Below are net spin moment per atom and band gap for 8 crystals that contain hafnium. The values come from PBE+U calculations run in GPAW 26.7.0. The crystal structures were relaxed beforehand with PBE. The mean atomic mass is not a calculated result. It follows from the formula.

| crystal | structure | net moment per atom (μB) | band gap (eV) | mean atomic mass (u) |
|---|---|---|---|---|
| HfTi2VO8 | Pm | 0.1 | 2.1 | 37.76 |
| HfTiV2O8 | P2 | 0.2 | 1.5 | 38.02 |
| HfTiVMoO8 | P2 | 0.2 | 0.0 | 41.77 |
| LiHfFeO4 | I-4m2 | 0.0 | 2.8 | 43.61 |
| HfVO4 | Cmmm | 0.2 | 1.6 | 48.90 |
| HfMn2SnO6 | R3 | 0.0 | 2.2 | 50.31 |
| Sr2HfMnO6 | P4/mmm | 0.3 | 0.0 | 50.47 |
| Ba2HfVO6 | P4/mmm | 0.1 | 0.0 | 60.01 |

Mostly, the band gap is smaller in crystals whose net spin moment per atom is larger. The tendency does not always hold. For HfVO4, the net spin moment per atom is larger than for Ba2HfVO6 (0.2 μB against 0.1 μB), and still its band gap is larger (1.6 eV against 0.0 eV).